Crystals of space group P3m1 that contain lead: elastic constant C11 and formation energy

The numbers below are calculated, not measured: elastic constant C11 and formation energy for 8 crystals of space group P3m1 that contain lead, obtained with PET-OMat-S in UPET.

| crystal | C11 (GPa) | formation energy (eV/atom) |
|---|---|---|
| Sn2PbC3 | 223.6 | 0.98 |
| Ni2CuPb | 174.7 | 0.20 |
| Si5Pb3C4 | 117.4 | 0.73 |
| Si5Ge6Pb | 112.8 | 0.11 |
| VSnPbC | 105.0 | 0.73 |
| Pb2SeS | 48.3 | -0.48 |
| Cd2PbTe3 | 36.6 | -0.37 |
| CdPbTe2 | 33.8 | -0.33 |

As a rough rule, crystals with a higher formation energy here also tend to have a higher elastic constant C11, though not in every case. Compare CdPbTe2 with Pb2SeS. Although CdPbTe2 has the higher formation energy, -0.33 eV/atom against -0.48 eV/atom, its elastic constant C11 of 33.8 GPa is lower than that of Pb2SeS, 48.3 GPa. The mean formation energy is 0.81 eV/atom for the 3 crystals that contain carbon and -0.17 eV/atom for all the others.